The table below lists the calculated maximum zone-centre phonon frequency without LO shift, Fermi velocity, minimum optical phonon frequency and mean nearest-neighbour distance of 7 crystals of two elements. All values were obtained with LDA in VASP 6.6.1.

```
crystal     structure  max. phonon at Γ, no LO shift (cm⁻¹)  mean Fermi velocity (×10⁵ m/s)  min. optical phonon at Γ (cm⁻¹)  mean nearest-neighbour distance (Å)
TiCu2          P6/mmm                                254.15                           4.123                               80                                2.426
WN            WC type                                496.32                           7.441                              486                                2.175
PtW            P4/nmm                                218.66                           5.847                               52                                2.703
RuMo           P4/mmm                                217.39                           6.184                              163                                2.706
MnNi           P4/mmm                                263.49                           3.009                              261                                2.449
Cu2Au       CdI2 type                                247.29                          10.639                               77                                2.519
Cd2Ge    antifluorite                                135.24                           9.728                              100                                2.778
```

Among these crystals, Cd2Ge has the largest mean nearest-neighbour distance, at 2.778 Å, and WN the smallest, at 2.175 Å. Broadly speaking, maximum zone-centre phonon frequency without LO shift and mean nearest-neighbour distance move in opposite directions in this table. The trend fails for MnNi against TiCu2: MnNi leads in maximum zone-centre phonon frequency without LO shift (263.49 cm⁻¹ against 254.15 cm⁻¹), but its mean nearest-neighbour distance is larger (2.449 Å against 2.426 Å).